The mean nearest-neighbour distance and formation energy were calculated for 13 crystals that contain silicon. The method is MACE-MPA-0. The program is MACE 0.3.16. The column for mean atomic mass follows directly from each formula.

| crystal | structure | mean nearest-neighbour distance (Å) | formation energy (eV/atom) | mean atomic mass (u) |
|---|---|---|---|---|
| Hf2Si3GeN8 | Pm | 1.805 | -0.969 | 45 |
| Ti4PtSi3 | Pm | 2.498 | -0.753 | 59 |
| LiAlSi | P4/nmm | 2.560 | -0.140 | 21 |
| MgScPtSi | P6_3mc | 2.660 | -0.763 | 73 |
| ZrZn2SiO6 | R3 | 1.883 | -2.418 | 35 |
| Zr2HfSiO8 | Cmm2 | 1.943 | -3.265 | 43 |
| Sc2SiSnO7 | Cm | 1.835 | -2.925 | 32 |
| YMn6Si3Ge2Sn | P-6m2 | 2.551 | -0.316 | 59 |
| CoRu3Si2Ge2 | Pm | 2.432 | -0.397 | 70 |
| NiPtSi | P-62m | 2.406 | -0.556 | 94 |
| Ti2SiGeO8 | I-4 | 1.775 | -2.617 | 27 |
| Al2CoNi4Si3 | Amm2 | 2.404 | -0.489 | 43 |
| Si6Ge5Sn | P3m1 | 2.415 | 0.048 | 54 |

Crystals with a larger mean nearest-neighbour distance mostly have a higher formation energy. The tendency does not hold for MgScPtSi and Si6Ge5Sn. The mean nearest-neighbour distance of MgScPtSi is larger (2.660 Å, against 2.415 Å for Si6Ge5Sn). Its formation energy is lower (-0.763 eV/atom, against 0.048 eV/atom).

Zr2HfSiO8 and Hf2Si3GeN8 are another exception. Zr2HfSiO8 has the larger mean nearest-neighbour distance (1.943 Å against 1.805 Å), but its formation energy is lower: -3.265 eV/atom against -0.969 eV/atom. The largest value of the mean nearest-neighbour distance is 2.660 Å, for MgScPtSi. The smallest is 1.775 Å, for Ti2SiGeO8.